The table below lists the band gap, density and effective hole mass of 9 crystals that contain caesium, calculated with PBEsol in VASP.

```
crystal         structure  band gap (eV)  density (g/cm³)  hole mass (mₑ)
Cs2NaGaCl6           R-3m            3.3             3.40             2.0
Cs4Li2GaInCl12     I4/mmm            0.9             3.55             1.6
CsS                 P-62m            1.5             3.58             1.7
Cs2LaAgCl6          Fm-3m            3.6             3.81             0.8
Cs6Cl4O              R-3c            2.2             3.85             5.4
CsRbSe3            Cmc2_1            0.6             4.41             1.4
Cs2Pb2I3Cl3         P-4m2            1.5             4.56             0.2
CsRbMnHgF6         P4/nmm            1.4             5.04             0.6
Cs2AgAuO2            Amm2            1.4             5.68             0.6
```

The effective hole mass ranges from 0.2 mₑ for Cs2Pb2I3Cl3 to 5.4 mₑ for Cs6Cl4O. As a rule, though not without exceptions, crystals whose effective hole mass is larger have a lower density. One departure from the trend involves Cs6Cl4O and Cs4Li2GaInCl12: Cs6Cl4O has the larger effective hole mass of the two (5.4 mₑ versus 1.6 mₑ) but the higher density (3.85 g/cm³ versus 3.55 g/cm³).